The table lists the lattice parameter a and density of 8 crystals of the WC type, calculated with vdW-DF-cx in VASP. The mean atomic mass is not a calculated result but follows from the formula.

| crystal | mean atomic mass (u) | a (Å) | density (g/cm³) |
|---|---|---|---|
| MoP | 63.5 | 3.215 | 7.4 |
| HfN | 96.2 | 3.064 | 13.6 |
| NbN | 53.5 | 2.938 | 8.3 |
| TaN | 97.5 | 2.931 | 15.1 |
| MoN | 55.0 | 2.849 | 9.2 |
| WN | 98.9 | 2.847 | 16.2 |
| RuMo | 98.5 | 2.742 | 11.4 |
| VN | 32.5 | 2.717 | 6.4 |

The largest lattice parameter a belongs to MoP and the smallest lattice parameter a to VN. The lattice parameter a does not follow the mean atomic mass in any clear way here. Down one group of the periodic table, the lattice parameter a follows no single direction: VN 2.717 Å, NbN 2.938 Å, TaN 2.931 Å.